### Computed mean nearest-neighbour distance, density and formation energy of crystals that contain tellurium

The table lists the mean nearest-neighbour distance, density and formation energy of 17 crystals that contain tellurium. I calculated all values with PBEsol in SIESTA. I note that some of these crystals exist only on paper, and the calculations do not tell whether they can be made.

| crystal | structure | mean nearest-neighbour distance (Å) | density (g/cm³) | formation energy (eV/atom) |
|---|---|---|---|---|
| In2Cu2TeS3 | C2 | 2.3774 | 5.24 | -0.43 |
| Zn4TeSeS2 | R3m | 2.3996 | 4.89 | -0.58 |
| NiPdTeS | P3m1 | 2.4970 | 7.84 | -0.21 |
| Ga2Ag2TeSe3 | Fmm2 | 2.5189 | 5.76 | -0.28 |
| Mg4Hg2Te4SeS | C2 | 2.6680 | 4.97 | -0.68 |
| GaAuHg2Te4 | I-4 | 2.7055 | 7.69 | -0.12 |
| PtGeTeSe | P4/mmm | 2.7685 | 9.20 | -0.08 |
| Mn2CrTe3 | C2/m | 2.7878 | 6.88 | -0.01 |
| Cd3HgTe4 | P-43m | 2.8190 | 6.31 | -0.27 |
| Ge2Sb2Te4Se | Cm | 2.8194 | 6.15 | -0.09 |
| CdSnTeSe | R3m | 2.9443 | 6.70 | -0.38 |
| CdSn2Te2Se | P3m1 | 3.0138 | 6.64 | -0.35 |
| GeBiSbTe4 | I-4m2 | 3.0147 | 6.71 | -0.01 |
| Sn2Pb2Te3Se | C2/m | 3.0984 | 7.34 | -0.39 |
| Sn6Te5Se | P2/m | 3.1040 | 6.41 | -0.34 |
| NaSbTe2 | R-3m | 3.1202 | 5.30 | -0.47 |
| SnTe | rock salt | 3.1555 | 6.51 | -0.31 |

The density and the formation energy tend to move together in this set: crystals with a higher density usually have a higher formation energy. Against this trend, Sn2Pb2Te3Se has a formation energy of -0.39 eV/atom, which is lower than the -0.09 eV/atom of Ge2Sb2Te4Se, although its density of 7.34 g/cm³ is higher than the 6.15 g/cm³ of Ge2Sb2Te4Se. The density hardly differs between CdSnTeSe (6.70 g/cm³) and GeBiSbTe4 (6.71 g/cm³), while the formation energy does: -0.38 eV/atom against -0.01 eV/atom.